Below are the defect formation energy and gap between filled and empty levels of 7 sulfur vacancies. We calculated them with PBEsol, using GPAW 26.7.0.

| crystal | crystal structure | defect | defect formation energy (eV) | gap between filled and empty levels (eV) |
|---|---|---|---|---|
| ZnS | I-4m2 | S vacancy, −1% biaxial strain in the (001) plane, cell of 31 atoms | 3.699 | 2.25 |
| TiSn3S8 | R-3m | S vacancy (next to 2 Sn and 1 Ti), cell of 23 atoms | 1.111 | 0.03 |
| ZnCu2SnSe2S2 | Fmm2 | S vacancy, cell of 31 atoms | 2.055 | 0.04 |
| MgZnCd2S4 | Pm | S vacancy (next to 1 Cd, 1 Mg and 2 Zn), −1.2% biaxial strain in the (001) plane, cell of 31 atoms | 3.361 | 1.83 |
| HfS2 | – | S vacancy, sheet, cell of 35 atoms | -0.225 | 0.00 |
| Zr2HfS6 | – | S vacancy (next to 1 Hf and 2 Zr), sheet, cell of 26 atoms | 3.054 | 0.00 |
| Zn5Se2S3 | R3m | S vacancy (site 2 of 3), cell of 29 atoms | 3.785 | 1.44 |

Here defect formation energy and gap between filled and empty levels mostly rise together. A higher defect formation energy usually comes with a larger gap between filled and empty levels. The S vacancy in Zr2HfS6 and the S vacancy in TiSn3S8 break the pattern. With 3.054 eV against 1.111 eV, the S vacancy in Zr2HfS6 has the higher defect formation energy. Its gap between filled and empty levels of 0.00 eV is smaller than the 0.03 eV of the S vacancy in TiSn3S8. The S vacancy in Zn5Se2S3 has the highest defect formation energy in the table, at 3.785 eV. The S vacancy in HfS2 has the lowest defect formation energy, at -0.225 eV.

These are neutral defects. The pure elements serve as the source and sink of atoms for their energies.